We collect here the ionisation energy and band gap of 15 films with (010) faces. Each value was computed with PBE using GPAW.

```
crystal	crystal structure	film	ionisation energy (eV)	band gap (eV)
BaAl2Si2(010)	Pnma	8.5 Å	3.67	0.44
AlGa2N3(010)	Imm2	9.5 Å	5.86	1.99
La2MgTiO6(010)	P2_1/c	11.3 Å	5.68	2.95
Pb5Se4S(010)	Immm	12.4 Å	4.51	1.03
Si3Ge5C2(010)	Cm	3.7 Å	4.99	0.69
CdSn2Te2Se(010)	P2_1/m	8.8 Å	4.76	0.68
Li2ScBiS4(010)	C2/m	9.5 Å	5.12	1.19
YF3(010)	Pnma	3.5 Å	9.13	6.81
ZnCdHgTe3(010)	Imm2	4.6 Å	5.23	1.59
Al3Ga2Sb2As3(010)	Cm	4.2 Å	5.30	1.58
Si2Ge(010)	Imm2	11.8 Å, H-capped	4.59	0.98
Al2GaIn2As5(010)	Cm	6.3 Å	5.13	0.47
Cs2CuAgO2(010)	C2/m	5.9 Å	2.18	0.92
GeSnO4(010)	P2_1/c	9.4 Å	7.97	1.50
TiGeO4(010)	Cmmm	13.0 Å	7.74	1.37
```

YF3(010) shows the largest band gap in the table, with 6.81 eV. BaAl2Si2(010) lies at the other end, with 0.44 eV. The data show a tendency for the ionisation energy and the band gap to move together. A crystal with a higher ionisation energy mostly has a larger band gap. A counterexample is found in Al2GaIn2As5(010) and Pb5Se4S(010). With 5.13 eV against 4.51 eV, Al2GaIn2As5(010) has the higher ionisation energy. With 0.47 eV against 1.03 eV, its band gap is still smaller than that of Pb5Se4S(010). GeSnO4(010) likewise breaks the pattern relative to La2MgTiO6(010). It has the higher ionisation energy of the two, 7.97 eV compared with 5.68 eV. Its band gap is nonetheless smaller, 1.50 eV compared with 2.95 eV.